**Point defects in crystals that contain titanium compared by distance to the site's neighbours and change in volume per atom**

For this comparison I took 10 point defects in crystals that contain titanium and calculated their distance to the site's neighbours and change in volume per atom with PET-OMat-S, using UPET 0.3.1.

| crystal | crystal structure | defect | mean distance to neighbours (Å) | change in volume (%) |
|---|---|---|---|---|
| ZrTi3O8 | Pm | V-doped, cell of 24 atoms | 1.90 | -0.64 |
| BaTiO3 | Amm2 | Nb-doped, +0.5% biaxial strain in the (001) plane, cell of 30 atoms | 2.00 | -0.41 |
| TiSe | NiAs type | Hf-doped, cell of 36 atoms | 2.66 | 0.78 |
| TiPtGe | half-Heusler | Y-doped, cell of 24 atoms | 2.74 | 2.97 |
| HfTi3 | P4/mmm | V-doped, cell of 32 atoms | 3.00 | -1.18 |
| TiNbSi4 | F222 | 25% Zr | 2.91 | 1.92 |
| Zr2TiGeO8 | Pmmm | 25% La | 2.33 | 5.30 |
| Ti2O | CdI2 type | 12.5% V | 2.15 | -0.03 |
| TiAl4W | Amm2 | 16.7% Hf | 2.86 | 1.02 |
| Ti3NbC4 | R-3m | Cl-doped, cell of 32 atoms | 2.39 | 2.97 |

Of all the crystals in the table, V-doped HfTi3 has the largest distance to the site's neighbours, 3.00 Å. The smallest distance to the site's neighbours, 1.90 Å, belongs to V-doped ZrTi3O8. Here the distance to the site's neighbours and the change in volume per atom appear to go their own ways. Splitting the table in two, I get a mean distance to the site's neighbours of 2.09 Å for the 4 crystals that contain oxygen and of 2.76 Å for the rest.